The following table holds results for 12 crystals that contain oxygen, namely their maximum zone-centre phonon frequency without LO shift and band gap. These were computed with PBEsol in the unnamed plane-wave code.

| crystal | structure | max. phonon at Γ, no LO shift (cm⁻¹) | band gap (eV) |
|---|---|---|---|
| CaGeCO | P3m1 | 770.7 | 0.000 |
| SrCaRu2O6 | I-42m | 687.6 | 0.000 |
| TiWO4 | I-4m2 | 640.7 | 0.000 |
| MgHfIn2O6 | P-3m1 | 665.0 | 1.465 |
| Ti2SnPb3O9 | P4/mmm | 770.6 | 1.732 |
| Zr2HfTiO8 | Cmm2 | 781.6 | 2.631 |
| Zr3PbO4F6 | Fm-3m | 652.3 | 2.770 |
| Ca2ZrTiO6 | I4/m | 822.2 | 2.900 |
| Ca2ZrGeO6 | Amm2 | 813.2 | 2.905 |
| SrHfAl2O6 | R32 | 780.6 | 3.767 |
| TiSi2O6 | C2 | 1086.0 | 4.312 |
| SiO2 | Pna2_1 | 1175.0 | 5.689 |

The maximum zone-centre phonon frequency without LO shift ranges from 640.7 cm⁻¹ for TiWO4 to 1175.0 cm⁻¹ for SiO2. Across most of the table, the crystals with a higher maximum zone-centre phonon frequency without LO shift are also the ones with a larger band gap. Zr3PbO4F6 and CaGeCO are one counterexample. The maximum zone-centre phonon frequency without LO shift of CaGeCO (770.7 cm⁻¹) is higher than that of Zr3PbO4F6 (652.3 cm⁻¹), but the band gap of CaGeCO (0.000 eV) is smaller than that of Zr3PbO4F6 (2.770 eV). Likewise, Ca2ZrTiO6 has a higher maximum zone-centre phonon frequency without LO shift than SrHfAl2O6 (822.2 cm⁻¹ and 780.6 cm⁻¹), while its band gap is smaller than that of SrHfAl2O6 (2.900 eV and 3.767 eV). Although CaGeCO and SrHfAl2O6 are close in maximum zone-centre phonon frequency without LO shift (770.7 cm⁻¹ and 780.6 cm⁻¹), their band gap is clearly not the same, at 0.000 eV for CaGeCO and 3.767 eV for SrHfAl2O6.